Crystals that contain aluminium, with calculated band gap and effective electron mass

The data cover 11 crystals that contain aluminium. Their band gap and effective electron mass were computed in GPAW 26.7.0 at the WC level. The structures used here come from an earlier relaxation with PBEsol. The column with the mean atomic mass comes from the formula alone.

```
crystal,band gap (eV),mean atomic mass (u),electron mass (mₑ)
AlInO3 (R32),2.480,38.0,0.26
AlGa2InO6 (R3),2.616,37.7,0.24
AlInO3 (C2/m),2.482,38.0,0.29
Al2GaSbP2 (I-4m2),0.915,51.2,0.35
AlGaIn2O6 (R3),2.127,42.2,0.22
Al3Ga2BAs6 (P31m),0.606,56.7,0.08
Al2GaSb2As (Cm),0.759,73.7,0.18
ScAlGa2O6 (R-3),3.758,30.7,0.39
ScAlGa2O6 (R3),3.623,30.7,0.36
LuAlGa2O6 (R3),3.124,43.7,0.31
YAlO3 (R32),4.160,32.8,0.49
```

- The effective electron mass and the band gap tend to rise together. Where the effective electron mass is larger, the band gap is mostly larger too.
- Al2GaSbP2 and AlGa2InO6 go against this tendency. Al2GaSbP2 has the larger effective electron mass of the two (0.35 mₑ against 0.24 mₑ). Yet its band gap is smaller (0.915 eV against 2.616 eV).
- The largest effective electron mass in the table belongs to YAlO3, at 0.49 mₑ. The smallest belongs to Al3Ga2BAs6, at 0.08 mₑ.

WC usually gives band gaps below the measured values.